**Results for crystals of 5 elements: volume per atom and density**

The table lists the volume per atom and density of 14 crystals of 5 elements, as calculated with PET-OMat-S in UPET 0.3.1. The mean atomic mass is not a calculated result. It follows directly from the chemical formula.

\begin{tabular}{lrrr}
\hline
crystal & volume per atom (Å³) & mean atomic mass (u) & density (g/cm³) \\
\hline
Ca2LiMg2B3N6 (Fmmm) & 11.518 & 18 & 2.60 \\
ZrZn4Si2GeN8 (P1) & 11.676 & 37 & 5.28 \\
TaFeGePbO6 (F-43m) & 12.283 & 61 & 8.28 \\
Na3MnPCO7 (P2\_1/m) & 12.485 & 21 & 2.85 \\
ScAl2GaIn2N6 (Cm) & 13.171 & 40 & 5.07 \\
BaCaCoWO6 (F-43m) & 13.192 & 52 & 6.50 \\
BaLaCuBO5 (P4bm) & 13.386 & 48 & 5.93 \\
Sr2MgNb2PbO9 (P-3m1) & 13.444 & 49 & 6.07 \\
BaNaCeAsO6 (F-43m) & 13.939 & 47 & 5.62 \\
KHgCO3F (P-6m2) & 15.547 & 46 & 4.86 \\
Zn3CdTe2SeS (Cm) & 27.117 & 84 & 5.17 \\
BaTeCNCl (P2\_1/m) & 28.222 & 65 & 3.84 \\
GaIn3Sb2AsP (Pmm2) & 30.557 & 95 & 5.19 \\
CsRbPdIBr5 (Imm2) & 36.760 & 95 & 4.27 \\
\hline
\end{tabular}

Of the listed crystals, CsRbPdIBr5 has the largest volume per atom, at 36.760 Å³, and Ca2LiMg2B3N6 the smallest, at 11.518 Å³. In general, the mean atomic mass is higher where the volume per atom is larger. One exception is given by KHgCO3F and TaFeGePbO6, with values of volume per atom of 15.547 Å³ and 12.283 Å³ and values of mean atomic mass of 46 u and 61 u. Here the crystal with the larger volume per atom, KHgCO3F, has the lower mean atomic mass. A similar volume per atom, 12.283 Å³ for TaFeGePbO6 and 12.485 Å³ for Na3MnPCO7, is accompanied by a clearly different mean atomic mass: 61 u and 21 u respectively. The mean volume per atom is 13.468 Å³ for the 7 crystals that contain oxygen and 22.717 Å³ for all others.